All values in the table below are results of calculations with optB88-vdW in VASP 6.6.1. They give the transverse speed of sound and Young's modulus of 7 crystals of the Cu3Au type.

```
crystal,transverse speed of sound (km/s),Young's modulus (GPa)
YIn3,1.8,63
YGa3,2.4,90
Fe3As,2.3,113
YAl3,3.9,132
HfIr3,2.8,387
FeIr3,2.9,390
TaIr3,3.1,505
```

Crystals with a higher transverse speed of sound tend to have a higher Young's modulus as well. An exception is YAl3 compared with FeIr3. Although YAl3 has the higher transverse speed of sound, 3.9 km/s against 2.9 km/s, its Young's modulus of 132 GPa is lower than the 390 GPa of FeIr3. Descending the group in the series YAl3 3.9 km/s, YGa3 2.4 km/s, YIn3 1.8 km/s, the transverse speed of sound drops from each member to the next.